### Results for crystals of two elements: Young's modulus, net spin moment per atom, longitudinal speed of sound and Poisson's ratio

The following table contains calculated values of the Young's modulus, net spin moment per atom, longitudinal speed of sound and Poisson's ratio for 9 crystals of two elements. The calculations were performed in the unnamed plane-wave code with PBEsol.

```
crystal,structure,Young's modulus (GPa),net moment per atom (μB),longitudinal speed of sound (km/s),Poisson's ratio
MnSe,Cmc2_1,30.7,0.0,3.71,0.401
Ti3Ag5,Amm2,100.8,0.3,4.49,0.364
NiF2,rutile,113.9,0.0,6.08,0.349
MoSe2,Pa-3,128.9,0.6,4.95,0.301
Fe3Ag,Cu3Au type,167.6,1.9,5.38,0.344
Fe3As,Pm-3n,215.6,1.7,5.83,0.304
NiPd,P4/mmm,219.5,0.6,5.43,0.326
CoRh,Amm2,283.9,1.0,5.91,0.304
CrPt4,I4/m,301.3,0.2,4.64,0.307
```

The Poisson's ratio tends to decrease as the Young's modulus increases. Crystals whose Young's modulus is higher mostly show a lower Poisson's ratio. This does not hold for NiPd and MoSe2. The Young's modulus is 219.5 GPa for NiPd and 128.9 GPa for MoSe2, whereas the Poisson's ratio is 0.326 for NiPd and 0.301 for MoSe2, so that the Poisson's ratio of NiPd is higher.